The 16 tellurium-doped crystals in the following table were each treated with PET-OMat-S in UPET 0.3.1, and the table shows the calculated distance to the site's neighbours and substitution energy.

```
crystal,crystal structure,defect,mean distance to neighbours (Å),substitution energy (eV)
NaLiCl2O8,Amm2,"Te-doped, cell of 24 atoms",1.84,-1.040
B3AsP2,Imm2,"Te-doped, cell of 30 atoms",2.23,1.925
YBe2BrN2,P-6m2,"Te-doped, cell of 24 atoms",2.41,1.056
BeCd3S4,P-43m,"Te-doped, cell of 32 atoms",2.48,0.883
Ni3Sn2S2,R-3m,"Te-doped, cell of 28 atoms",2.48,0.985
GaSe,–,"Te-doped, sheet, cell of 36 atoms",2.67,0.515
Al4SbAsP2,R3m,"Te-doped, cell of 32 atoms",2.69,-0.425
GaAlAs2,R3m,"Te-doped, cell of 28 atoms",2.72,0.405
Li4BrCl3,Cmmm,"Te-doped, cell of 32 atoms",2.75,3.142
Nb3S4,P6_3/m,"Te-doped, cell of 28 atoms",2.78,2.231
MgCuBi,half-Heusler,"Te-doped, cell of 24 atoms",2.78,-0.418
GeSe,–,"Te-doped, sheet, cell of 36 atoms",2.81,0.373
InS,–,"Te-doped, sheet, cell of 36 atoms",2.84,0.474
ScInS2,P6_3/mmc,"Te-doped, cell of 32 atoms",2.95,1.046
NaBr,rock salt,"Te-doped, cell of 32 atoms",3.09,2.996
Na4PBr,R-3m,"Te-doped, cell of 24 atoms",3.18,0.882
```

For this set of crystals, the substitution energy neither rises nor falls consistently with the distance to the site's neighbours. A similar distance to the site's neighbours does not imply a similar substitution energy. For Te-doped GaAlAs2 and Te-doped Li4BrCl3 the distances to the site's neighbours are 2.72 Å and 2.75 Å, whereas the substitution energies are 0.405 eV and 3.142 eV. Each defect is neutral, and its energy is calculated with the pure elements as the source or sink of atoms.